Volume per atom and minimum direct gap of crystals with the half-Heusler structure that contain antimony

This table covers 6 crystals with the half-Heusler structure that contain antimony. For each, the volume per atom and minimum direct gap were computed with MS2. GPAW was used.

| crystal | volume per atom (Å³) | minimum direct gap (eV) |
|---|---|---|
| YNiSb | 20.7 | 1.29 |
| LuNiSb | 19.5 | 1.30 |
| ScNiSb | 18.4 | 1.31 |
| NbFeSb | 17.0 | 1.42 |
| VFeSb | 15.7 | 1.44 |
| TaFeSb | 16.9 | 1.58 |

At the top of the range in minimum direct gap stands TaFeSb, with 1.58 eV. At the bottom stands YNiSb, with 1.29 eV. Crystals with a larger volume per atom mostly have a smaller minimum direct gap. This is a tendency, not a strict rule. One exception is TaFeSb compared with VFeSb: TaFeSb has the larger volume per atom of the two (16.9 Å³ against 15.7 Å³), yet its minimum direct gap is larger (1.58 eV against 1.44 eV). No steady rise or fall in minimum direct gap is found down the group: VFeSb 1.44 eV, NbFeSb 1.42 eV, TaFeSb 1.58 eV. Only one element is changed. Averaged over the 3 crystals that contain nickel, the minimum direct gap is 1.30 eV. Averaged over the others, it is 1.48 eV.